## Results for crystals that contain germanium: c-axis Drude plasma energy and product of resistivity and mean free path

Calculations with PBEsol in the unnamed code gave the c-axis Drude plasma energy and product of resistivity and mean free path of the 16 crystals that contain germanium listed here.

```
crystal     structure  c-axis Drude plasma energy (eV)  resistivity × mean free path (×10⁻¹⁶ Ω m²)
MoSiGe           I4mm                              2.6                                       55.31
TiGe         P6_3/mmc                              2.6                                       51.43
ZrNiGe         P6_3mc                              1.5                                       44.53
NiPdGe         P4/nmm                              3.2                                       27.66
NbMoGe4        P4/mmm                              2.1                                       21.32
BaIn2AuGe        I4mm                              2.9                                       20.86
SrAlGe          P-6m2                              3.4                                       18.55
ZrTaV2Ge2        P4mm                              2.9                                       16.05
TiVGe2         P4/mmm                              3.5                                       13.23
SrCu2Ge2       I4/mmm                              6.8                                       12.60
Ti2W2SiGe        P4mm                              2.9                                       11.82
Ni2Ir2SiGe       P4mm                              3.8                                       11.54
TaGe         P6_3/mmc                              5.6                                       11.07
Mg2Ge          I4/mcm                              9.2                                       11.05
ZrWGe2          P-6m2                              4.7                                       10.32
LaSiGe       P6_3/mmc                              4.8                                        8.87
```

A larger product of resistivity and mean free path generally went together with a lower c-axis Drude plasma energy. SrAlGe was an exception when compared with Ti2W2SiGe. Its product of resistivity and mean free path was larger, 18.55 ×10⁻¹⁶ Ω m² against 11.82 ×10⁻¹⁶ Ω m², and yet its c-axis Drude plasma energy was higher, 3.4 eV against 2.9 eV. The comparison of SrCu2Ge2 with ZrWGe2 gave another exception. SrCu2Ge2 had the larger product of resistivity and mean free path, at 12.60 ×10⁻¹⁶ Ω m² against 10.32 ×10⁻¹⁶ Ω m², and yet its c-axis Drude plasma energy was higher, at 6.8 eV against 4.7 eV. Although TaGe and Mg2Ge were nearly matched in product of resistivity and mean free path (11.07 ×10⁻¹⁶ Ω m² against 11.05 ×10⁻¹⁶ Ω m²), the c-axis Drude plasma energy came out at 5.6 eV for TaGe and 9.2 eV for Mg2Ge. Of all entries, the product of resistivity and mean free path of MoSiGe was largest (55.31 ×10⁻¹⁶ Ω m²), and that of LaSiGe was smallest (8.87 ×10⁻¹⁶ Ω m²).